**Table of electron affinity and ionisation energy for sheets that contain selenium**

The table lists the electron affinity and ionisation energy of 14 sheets that contain selenium, calculated with HSE06 in VASP 6.6.1. The structures were not relaxed with the method used here but were obtained earlier with PBE+D3(BJ).

```
crystal                                form  electron affinity (eV)  ionisation energy (eV)
MoSe2         turned 180°, Se over a hollow                     3.8                   5.495
Al2TeSe                            2 layers                     3.7                   5.803
Sb2TeSeS                           2 layers                     4.4                   5.103
P2Se3                              3 layers                     3.5                   5.785
Bi4Te5Se                       single layer                     4.3                   5.722
ZrHfSe4                        single layer                     4.9                   5.991
Bi2Sb2Te5Se                        2 layers                     4.4                   5.048
GaInSe2                            2 layers                     4.0                   5.930
MgSbSe3                            3 layers                     4.7                   6.417
Ga2SeS                             2 layers                     3.5                   6.096
Bi3SbTe3Se3                    single layer                     4.6                   5.551
GeSn2Se6                           3 layers                     5.3                   6.301
Ga2TeSe                            2 layers                     4.0                   5.798
Bi2Sb2Te3Se3                       2 layers                     4.6                   5.213
```

In this set of crystals, electron affinity and ionisation energy appear to be unrelated. The 3 crystals that contain gallium have a mean electron affinity of 3.8 eV. For the others the mean is 4.4 eV.